# Crystals of space group Pm: calculated band gap and lattice parameter b

Listed below are the calculated band gap and lattice parameter b of 11 crystals of space group Pm. The calculations were done with PBE+D3 in SIESTA.

```
crystal      band gap (eV)  b (Å)
LaBrCl2               3.45   4.46
Mg4TeS3               2.14   4.20
CsNaH2O2              2.51   4.20
Ga4Sb2AsP             0.00   4.19
Sb4SeS3I4             1.32   4.17
AlGa3SbAs2P           0.37   4.10
Al4SbAs2P             0.80   4.10
RbNaH2O2              2.56   4.08
KNaH2O2               2.94   3.84
AlGaIn2N4             0.82   3.36
MgZnO2                1.86   3.30
```

The largest lattice parameter b in the table belongs to LaBrCl2, with 4.46 Å, and the smallest lattice parameter b to MgZnO2, with 3.30 Å. We find no clear connection between the band gap and the lattice parameter b for these crystals.